This table covers 8 copper-doped crystals. It shows the distance to the site's neighbours, density of states near the Fermi level and substitution energy of each. The values were computed with PBEsol, using Quantum ESPRESSO.

```
crystal  crystal structure                      defect  mean distance to neighbours (Å)  DOS within 0.4 eV of the Fermi level (states/eV per atom)  substitution energy (eV)
YZn              CsCl type  Cu-doped, cell of 32 atoms                           3.0062                                                        0.9                     0.308
TaNi5                F-43m  Cu-doped, cell of 24 atoms                           2.7364                                                        0.8                     0.077
Ti2Zn               I4/mmm  Cu-doped, cell of 27 atoms                           2.7843                                                        0.9                     0.171
Fe3Pt           Cu3Au type  Cu-doped, cell of 32 atoms                           2.5471                                                        1.1                     0.808
Au                     bcc  Cu-doped, cell of 32 atoms                           2.7157                                                        0.3                     0.021
LaRu2P2             I4/mmm  Cu-doped, cell of 25 atoms                           2.3717                                                        0.6                     1.540
Pt2Si               I4/mmm  Cu-doped, cell of 24 atoms                           2.6658                                                        0.3                     1.196
BeCo             CsCl type  Cu-doped, cell of 32 atoms                           2.2958                                                        1.0                     1.867
```

- The distance to the site's neighbours ranges from 2.2958 Å to 3.0062 Å. The low end is Cu-doped BeCo. The high end is Cu-doped YZn.
- The substitution energy mostly falls as the distance to the site's neighbours grows. A few crystals may break this pattern.
- An exception: Cu-doped YZn has a distance to the site's neighbours of 3.0062 Å, above the 2.7157 Å of Cu-doped Au. Its substitution energy, 0.308 eV, is higher than the 0.021 eV of Cu-doped Au.